### Table of mean nearest-neighbour distances for crystals of three elements

Listed here are mean nearest-neighbour distances for 10 crystals of three elements. They were obtained from calculations with UPET at the PET-OMAD-S level. Mean atomic masses in the table are derived from the formulae, not from the calculations.

| crystal | mean atomic mass (u) | mean nearest-neighbour distance (Å) |
|---|---|---|
| TaWC2 (Pmm2) | 97 | 2.2037 |
| Cd4SeS3 (C2/m) | 78 | 2.6927 |
| HfTi3Si4 (P2_1/m) | 54 | 2.4868 |
| Ti3N2O3 (Cmcm) | 27 | 1.9531 |
| GaB2P3 (I-4m2) | 31 | 2.0475 |
| TaNbO5 (Pmm2) | 51 | 1.8871 |
| GaIn3S4 (I422) | 68 | 2.6715 |
| Ga5SbP6 (P1) | 55 | 2.3657 |
| BaGa3Au2 (P-3m1) | 123 | 2.7746 |
| Ga2InAs3 (Cmc2_1) | 80 | 2.4824 |

The mean nearest-neighbour distance and the mean atomic mass broadly rise together: a larger mean nearest-neighbour distance usually comes with a higher mean atomic mass. The tendency does not hold for HfTi3Si4 compared with TaWC2. With a larger mean nearest-neighbour distance (2.4868 Å, against 2.2037 Å for TaWC2), HfTi3Si4 has a lower mean atomic mass, 54 u against 97 u. At the upper end of the mean nearest-neighbour distance range is BaGa3Au2 with 2.7746 Å. At the lower end is TaNbO5 with 1.8871 Å.